**Results for crystals that contain tin: band gap and volume per atom**

The table lists band gap and volume per atom for 10 crystals that contain tin, calculated with r2SCAN+D3(BJ)-ATM in the unnamed plane-wave code.

\begin{tabular}{lrr}
\hline
crystal & band gap (eV) & volume per atom (Å³) \\
\hline
Si2GeSnO8 (Pm) & 3.27 & 9.135 \\
MgSnO3 (R-3) & 3.58 & 11.203 \\
MgZn3Sn2O8 (R-3m) & 1.39 & 11.381 \\
SnO2 (rutile) & 1.82 & 12.025 \\
ZnIn2SnO6 (P-6m2) & 0.00 & 12.599 \\
ZnSn3O4 (Pmm2) & 0.67 & 17.177 \\
Ag2Sn (antifluorite) & 0.00 & 22.262 \\
ZnAg2SnS4 (I-4) & 0.97 & 22.683 \\
GeSn2Se3S3 (P31m) & 0.93 & 23.854 \\
Cs4GeSnI12 (R-3m) & 0.00 & 43.437 \\
\hline
\end{tabular}

Averaged over the 6 crystals that contain oxygen, the band gap is 1.79 eV. The others average 0.47 eV. Across the table, band gaps and volumes per atom mostly move in opposite directions. Exceptions exist, among them ZnAg2SnS4 and ZnIn2SnO6. The band gap of ZnAg2SnS4 is larger (0.97 eV versus 0.00 eV), while its volume per atom is larger (22.683 Å³ versus 12.599 Å³).